# Layer spacing and work function computed for sheets that contain sulfur

For 15 sheets that contain sulfur, the layer spacing and work function were calculated with r2SCAN+D3(BJ) in the unnamed code and are given in the table.

| crystal | form | layer spacing (Å) | work function (eV) |
|---|---|---|---|
| TaWMoS6 | 2 layers | 6.0655 | 5.92 |
| TiSeS | 3 layers | 5.9153 | 5.56 |
| ReW2MoS8 | 2 layers | 6.1385 | 4.15 |
| VS2 | 4 layers | 5.7900 | 5.64 |
| ZrHf2Nb2S10 | 2 layers | 5.8761 | 5.80 |
| Ta3NbS8 | 3 layers | 5.9511 | 5.27 |
| Nb2W2MoS10 | 2 layers | 6.0471 | 6.03 |
| NbSnSeS3 | 2 layers | 5.9084 | 5.62 |
| Hf3TaSe6S2 | 2 layers | 6.1633 | 5.04 |
| NbMoS4 | 2 layers | 6.0261 | 6.23 |
| HfTaNb2S8 | 2 layers | 5.8944 | 5.61 |
| NbS2 | 5 layers | 6.0707 | 6.28 |
| Nb2PdSe2S4 | 2 layers | 5.9693 | 5.44 |
| NbW2S6 | 2 layers | 6.0640 | 5.97 |
| NbSnS4 | 4 layers | 5.7695 | 5.81 |

A work function of 6.28 eV is calculated for NbS2, the largest value in the table. The smallest, 4.15 eV, belongs to ReW2MoS8. Sorting by the work function does not bring the layer spacing into any recognisable order. The 10 crystals that contain niobium have a mean work function of 5.81 eV, the others one of 5.26 eV.